Defect formation energy and density of states near the Fermi level of carbon interstitials

This table summarises the defect formation energy and density of states near the Fermi level of 10 carbon interstitials. The values are not measured but were calculated with PBE in VASP 6.6.1.

| crystal | crystal structure | defect | defect formation energy (eV) | DOS within 0.4 eV of the Fermi level (states/eV per atom) |
|---|---|---|---|---|
| Ti3WCN | Imm2 | C interstitial, cell of 31 atoms | −1.488 | 0.51 |
| TiAl2 | I4_1/amd | C interstitial, cell of 25 atoms | 0.189 | 0.46 |
| Li | bcc | C interstitial, cell of 55 atoms | 1.544 | 0.47 |
| Ir | fcc | C interstitial, cell of 28 atoms | 2.651 | 0.96 |
| Ir2RuWO8 | Cmmm | C interstitial, cell of 25 atoms | 2.750 | 0.31 |
| MoN | P6_3mc | C interstitial, cell of 33 atoms | 3.619 | 0.42 |
| Hf4TiCN4 | R3m | C interstitial, cell of 31 atoms | 3.686 | 0.28 |
| Zr2HfN3 | P-3m1 | C interstitial, cell of 37 atoms | 4.270 | 0.31 |
| HfTaNbC3 | P3m1 | C interstitial, cell of 25 atoms | 4.644 | 0.27 |
| LiTiO2 | I4_1/amd | C interstitial, cell of 33 atoms | 5.037 | 0.29 |

The density of states near the Fermi level is highest for the C interstitial in Ir, at 0.96 states/eV per atom, and lowest for the C interstitial in HfTaNbC3, at 0.27 states/eV per atom. In general, the density of states near the Fermi level decreases as the defect formation energy increases, although the correspondence is not strict. One departure concerns the C interstitial in Ir and the C interstitial in TiAl2. With a defect formation energy of 2.651 eV, the C interstitial in Ir exceeds the C interstitial in TiAl2 (0.189 eV), while its density of states near the Fermi level, at 0.96 states/eV per atom, is higher than that of the C interstitial in TiAl2, at 0.46 states/eV per atom.

All defects are taken to be neutral. Their energies are given for atoms exchanged with the pure elements.